Films with (0001) faces: mean nearest-neighbour distance and surface energy

The values of mean nearest-neighbour distance and surface energy in the table come from SevenNet-0 calculations in SevenNet on 8 films with (0001) faces.

```
crystal,crystal structure,film,mean nearest-neighbour distance (Å),surface energy (J/m²)
Cd(0001),hcp,13.2 Å,3.0371,0.3
Ag(0001),P6_3/mmc,7.2 Å,2.9435,0.7
Re(0001),P6_3/mmc,4.5 Å,2.6178,1.6
Ru3Re(0001),P6_3/mmc,6.5 Å,2.6065,2.6
WSi2(0001),P6_422,4.4 Å,2.5204,1.4
NbCo3(0001),P6_3/mmc,4.1 Å,2.4967,1.8
Co3Ru(0001),P6_3/mmc,4.0 Å,2.4663,1.8
SiO2(0001),P3_121,11.0 Å,1.6031,2.2
```

A larger mean nearest-neighbour distance tends to go with a lower surface energy in this set. An exception is Ru3Re(0001), whose mean nearest-neighbour distance of 2.6065 Å is larger than that of Co3Ru(0001) (2.4663 Å), while its surface energy, 2.6 J/m², is higher than that of Co3Ru(0001), 1.8 J/m². Re(0001) and Ru3Re(0001) have nearly the same mean nearest-neighbour distance (2.6178 Å and 2.6065 Å) but clearly different values of the surface energy (1.6 J/m² and 2.6 J/m²).